**Computed volume per atom and density for crystals of space group P3m1 that contain oxygen**

The table collects the calculated volume per atom and density of 12 crystals of space group P3m1 that contain oxygen, obtained with CHGNet 0.3.0 as implemented in the chgnet package. The column of mean atomic masses is given by the formula of each crystal rather than by the calculations.

| crystal | mean atomic mass (u) | volume per atom (Å³) | density (g/cm³) |
|---|---|---|---|
| Mg5CoO6 | 23.0 | 12.305 | 3.11 |
| MgCoO2 | 28.8 | 12.265 | 3.90 |
| MgGeO2 | 32.2 | 14.906 | 3.59 |
| MgZn2O3 | 33.8 | 12.370 | 4.54 |
| Zn5CoO6 | 40.2 | 12.381 | 5.39 |
| MgZn2CdO4 | 41.4 | 13.511 | 5.09 |
| Mg2Co3HgO6 | 43.5 | 10.906 | 6.62 |
| MgZn4Cd3O8 | 46.9 | 14.087 | 5.53 |
| SrCeO3 | 55.1 | 15.811 | 5.79 |
| LaYO3 | 55.2 | 15.276 | 6.00 |
| LaYIn2O6 | 55.3 | 14.037 | 6.55 |
| LaCeO3 | 65.4 | 16.047 | 6.77 |

Values of the density range from 3.11 g/cm³ for Mg5CoO6 to 6.77 g/cm³ for LaCeO3. In most cases, the mean atomic mass is higher where the density is higher. One deviation is seen for Mg2Co3HgO6 compared with SrCeO3: the density is higher for Mg2Co3HgO6 (6.62 g/cm³) than for SrCeO3 (5.79 g/cm³), whereas the mean atomic mass of Mg2Co3HgO6 (43.5 u) is lower than that of SrCeO3 (55.1 u). That SrCeO3 is less dense than Mg2Co3HgO6 despite its heavier atoms follows from the volume per atom: 15.811 Å³ for SrCeO3, compared with 10.906 Å³ for Mg2Co3HgO6. Averaged over the 3 crystals that contain lanthanum, the density is 6.44 g/cm³. For the other crystals, the average is 4.84 g/cm³.